## Crystals that contain tin: shear modulus, Poisson's ratio, longitudinal speed of sound and mean nearest-neighbour distance

The table below lists the shear modulus, Poisson's ratio, longitudinal speed of sound and mean nearest-neighbour distance of 9 crystals that contain tin. All values were calculated with PET-MAD-S 1.6 using UPET 0.3.1.

```
crystal                shear modulus (GPa)  Poisson's ratio  longitudinal speed of sound (km/s)  mean nearest-neighbour distance (Å)
ScAuSn (half-Heusler)                43.89             0.30                                4.14                                 2.80
Sn4TeSe3 (Pm-3m)                     23.86             0.28                                3.58                                 3.06
Cu6SnPb (Pmm2)                       33.97             0.34                                3.77                                 2.59
InPtSn (half-Heusler)                28.73             0.35                                3.39                                 2.78
Sc3SnC (Pm-3m)                       75.30             0.19                                6.40                                 2.45
ZnCdSn2As4 (I-4)                     26.99             0.29                                4.07                                 2.53
HfSnC2 (Cm)                          56.69             0.33                                5.15                                 2.18
Ti4PdPt3Sn4 (P-43m)                  55.80             0.32                                4.66                                 2.67
Th2Sn (I4/mcm)                       25.85             0.32                                3.05                                 3.18
```

There is a tendency in the table for the mean nearest-neighbour distance to be smaller where the longitudinal speed of sound is higher. We should not read too much into this tendency. For ScAuSn the longitudinal speed of sound is 4.14 km/s and for Cu6SnPb it is 3.77 km/s, so ScAuSn has the higher longitudinal speed of sound. Its mean nearest-neighbour distance, however, is larger, at 2.80 Å against 2.59 Å. Of all the crystals listed, Th2Sn has the largest mean nearest-neighbour distance, at 3.18 Å. The smallest mean nearest-neighbour distance belongs to HfSnC2, at 2.18 Å.